## Crystals that contain chromium: maximum atomic spin moment, mean nearest-neighbour distance and density

VASP was used to calculate maximum atomic spin moment, mean nearest-neighbour distance and density at the r2SCAN level for 13 crystals that contain chromium, and the table reports the values obtained. The mean atomic mass follows from the chemical formula and is therefore not an output of the calculations.

```
crystal                    max. spin moment of an atom (μB)  mean nearest-neighbour distance (Å)  density (g/cm³)  mean atomic mass (u)
Ca3HfCrO7 (I4mm)                                       2.00                                 2.05             5.05                 38.56
NbCrSi3C5 (P3m1)                                       2.18                                 1.92             4.25                 28.92
CrO2 (P4_2/mnm)                                        2.27                                 1.89             4.90                 28.00
HfTi4CrN6 (P3m1)                                       2.61                                 2.13             7.16                 42.17
LaCrO3 (cubic perovskite)                              2.73                                 2.10             6.77                 47.78
SrCrInO4 (I4mm)                                        2.75                                 2.02             6.09                 45.49
CrPdO2 (C2/m)                                          2.78                                 1.98             7.05                 47.60
TaCrO4 (I4_1md)                                        2.85                                 1.96             7.53                 49.49
CrF3 (R-3c)                                            2.86                                 1.91             3.93                 27.25
CrBO3 (R-3c)                                           2.90                                 1.50             4.24                 22.16
Cr2CuS4 (spinel)                                       2.95                                 2.29             4.13                 42.25
Hf3CrN4 (P4/mmm)                                       3.11                                 2.15            12.06                 80.44
Li4CrFe3O8 (P2/m)                                      4.11                                 2.04             4.34                 23.46
```

The values of mean nearest-neighbour distance and maximum atomic spin moment in the table are not related in a clear way.